Table: minimum optical phonon frequency, shear modulus and formation energy for crystals of three elements

Below are 7 crystals of three elements with their minimum optical phonon frequency, shear modulus and formation energy, each calculated in UPET 0.3.1 using PET-OMAD-S.

```
crystal            min. optical phonon at Γ (cm⁻¹)  shear modulus (GPa)  formation energy (eV/atom)
Zn2PdPt (Cmcm)                                  72                 63.7                       -0.59
Hf3Si3N8 (P31c)                                 62                 38.2                       -1.31
Zr5Al2C3 (R-3m)                                 57                 84.0                       -0.77
SrZn2Ag2 (I4/mmm)                               54                 15.1                       -0.20
GaIn4As5 (Imm2)                                 43                 26.2                       -0.21
ZnHgS2 (P3m1)                                   40                 22.1                       -0.47
Sr4IBr7 (Cm)                                    12                  5.6                       -2.19
```

Sorted by shear modulus, the crystals show no clear pattern in formation energy. The mean formation energy is -0.42 eV/atom for the 3 crystals that contain zinc and -1.12 eV/atom for all others. At the top in formation energy stands SrZn2Ag2 with -0.20 eV/atom, at the bottom Sr4IBr7 with -2.19 eV/atom.